Results for crystals of three elements: density and volume per atom

This table holds calculated values of the density and volume per atom for 9 crystals of three elements, obtained with SevenNet-0 in SevenNet. We take the mean atomic mass directly from the formula rather than from the calculations.

```
crystal,structure,mean atomic mass (u),density (g/cm³),volume per atom (Å³)
Nb6AlSb,Pm-3,88.3,8.031,18.252
TiSi4C5,R3m,22.0,3.343,10.940
Hf2GeO6,I4/mmm,58.4,9.267,10.465
ZnIn2O4,Pnma,51.3,6.314,13.487
Ni2TeSe,P-6m2,81.0,7.886,17.054
MgCr2O4,spinel,27.5,4.186,10.898
ZnNi3B,Pm-3m,50.5,7.467,11.220
ZrPtSi,half-Heusler,104.8,9.006,19.322
Al2CuIr,P6_3mc,77.4,8.769,14.663
```

In most cases, a crystal with a higher mean atomic mass also has a larger volume per atom. The tendency does not hold for Hf2GeO6 and TiSi4C5. With 58.4 u against 22.0 u, Hf2GeO6 has the higher mean atomic mass, yet its volume per atom is smaller: 10.465 Å³ against 10.940 Å³.

The volume per atom is largest for ZrPtSi, at 19.322 Å³, and smallest for Hf2GeO6, at 10.465 Å³. Averaged over the 3 crystals that contain oxygen, the volume per atom is 11.617 Å³, compared with 15.242 Å³ for the rest.